For 6 crystals that contain nitrogen, the density of states near the Fermi level, volume per atom and electron–phonon coupling constant listed in the table are results of calculations carried out with the unnamed plane-wave code at the r2SCAN level.

```
crystal	DOS within 0.2 eV of the Fermi level (states/eV per atom)	volume per atom (Å³)	electron–phonon coupling λ
V3MoN4 (P-6m2)	0.31	8.892	0.1
Ti4CN3 (I4/mmm)	0.32	9.636	0.5
ZrTi3N4 (Pmmm)	0.39	10.204	0.8
Zr2Ta2VN5 (P-6m2)	0.40	10.921	0.5
Nb3CN2 (Amm2)	0.23	11.723	0.3
Zr2AlN (P6_3/mmc)	0.37	16.399	0.4
```

The largest electron–phonon coupling constant in the set belongs to ZrTi3N4 (0.8), and the smallest to V3MoN4 (0.1). On the whole, the density of states near the Fermi level and the electron–phonon coupling constant rise together: where the density of states near the Fermi level is higher, the electron–phonon coupling constant is usually larger too. One departure from the trend concerns V3MoN4 and Nb3CN2. Although the density of states near the Fermi level of V3MoN4 is higher, at 0.31 states/eV per atom compared with 0.23 states/eV per atom, its electron–phonon coupling constant is smaller, 0.1 against 0.3. For the 3 crystals that contain zirconium, the mean electron–phonon coupling constant comes to 0.6, and for the remaining crystals to 0.3.